## Calculated volume per atom and density of crystals of space group Pmmm

This table lists the volume per atom and density of 9 crystals of space group Pmmm, calculated with PBE in the unnamed code. The mean atomic mass column comes straight from the chemical formula, not from the calculations.

```
crystal   mean atomic mass (u)  volume per atom (Å³)  density (g/cm³)
Te                       127.6                  37.9             5.59
In                       114.8                  33.4             5.71
GaSbTe2S                  95.7                  33.5             4.75
Hf3H4                     77.1                  13.6             9.38
TaVN2                     65.0                  17.1             6.32
MgCd3O4                   53.2                  12.7             6.96
HfC5                      39.8                  14.2             4.64
Si                        28.1                  16.4             2.84
SiBF                      19.3                  12.3             2.60
```

There is a general tendency here: the mean atomic mass is mostly higher where the volume per atom is larger. Not every pair fits. The volume per atom of Si is larger than that of Hf3H4 (16.4 Å³ against 13.6 Å³), and still the mean atomic mass of Si is lower (28.1 u against 77.1 u). Among these, Te has the largest volume per atom (37.9 Å³) and SiBF has the smallest volume per atom (12.3 Å³).